## Computed values of density, Fermi velocity and volume per atom for crystals that contain hafnium

Calculations with PBE in VASP gave the density, Fermi velocity and volume per atom of 7 crystals that contain hafnium, which are collected in this table. No calculation was needed for the mean atomic mass, which followed from the formula.

| crystal | structure | density (g/cm³) | mean Fermi velocity (×10⁵ m/s) | mean atomic mass (u) | volume per atom (Å³) |
|---|---|---|---|---|---|
| HfTiN2 | P-3m1 | 9.5 | 4.077 | 63.59 | 11.1 |
| HfNbN2 | R-3m | 11.1 | 8.223 | 74.85 | 11.2 |
| HfNbC2 | P-3m1 | 9.7 | 5.247 | 73.85 | 12.6 |
| HfWSi2 | P4/mmm | 10.9 | 3.870 | 104.62 | 15.9 |
| HfVSi | half-Heusler | 7.3 | 2.924 | 85.84 | 19.5 |
| HfTiSi | half-Heusler | 6.9 | 1.677 | 84.81 | 20.3 |
| Hf2Au | I4/mmm | 14.9 | 4.837 | 184.65 | 20.5 |

- The density tended to follow the Fermi velocity. Crystals whose Fermi velocity was higher generally showed a higher density.
- HfTiN2 and HfWSi2 went against this. With a Fermi velocity of 4.077 ×10⁵ m/s, HfTiN2 exceeded HfWSi2, at 3.870 ×10⁵ m/s, yet the density of HfTiN2 was 9.5 g/cm³ and thus lower than the 10.9 g/cm³ of HfWSi2.
- Averaged over the 3 crystals that contain silicon, the density was 8.4 g/cm³. For the rest it was 11.3 g/cm³.

With PBE, volumes tend to come out slightly too large, and densities correspondingly slightly too low.